**Computed mean nearest-neighbour distance, density of states near the Fermi level and surface energy for films with (110) faces that contain nitrogen**

Here we summarize PBEsol calculations in the unnamed code of the mean nearest-neighbour distance, density of states near the Fermi level and surface energy for 6 films with (110) faces that contain nitrogen.

```
crystal,crystal structure,film,mean nearest-neighbour distance (Å),DOS within 0.2 eV of the Fermi level (states/eV per atom),surface energy (J/m²)
InN(110),rock salt,21.4 Å,2.2869,0.092,1.68
Zr2CN(110),P4/mmm,13.8 Å,2.2546,0.259,1.67
Hf4TiN5(110),I4/mmm,6.7 Å,2.1467,0.363,1.62
ZrTi2N2O(110),I4mm,8.7 Å,2.0861,0.502,1.23
ZrTi2N3(110),I4/mmm,6.5 Å,2.0645,0.386,1.41
SrCu2N2(110),P2/m,5.0 Å,1.9773,0.765,0.22
```

The density of states near the Fermi level is highest for SrCu2N2(110), with 0.765 states/eV per atom, and lowest for InN(110), with 0.092 states/eV per atom. In this table the ranking by density of states near the Fermi level is the ranking by surface energy turned upside down, with no exceptions.